Formation energy and mean nearest-neighbour distance computed for crystals of space group R-3m that contain sulfur

For 7 crystals of space group R-3m that contain sulfur, the table gives the formation energy and mean nearest-neighbour distance as calculated in SIESTA at the LDA level.

```
crystal,formation energy (eV/atom),mean nearest-neighbour distance (Å)
Ti3Pb2S2,-0.754,2.519
CdPb3S4,-0.692,2.848
Pb2SeS,-0.632,2.970
Sn2SeS,-0.543,2.901
Pb4As2Te2S5,-0.514,2.853
PbBi6S10,-0.513,2.799
Ge2SeS,-0.348,2.712
```

The formation energy does not follow the mean nearest-neighbour distance in any clear way here. The formation energy decreases at every step of the series Ge2SeS −0.348 eV/atom, Sn2SeS −0.543 eV/atom, Pb2SeS −0.632 eV/atom, where only one element changes down a group. The formation energy ranges from −0.754 eV/atom for Ti3Pb2S2 to −0.348 eV/atom for Ge2SeS.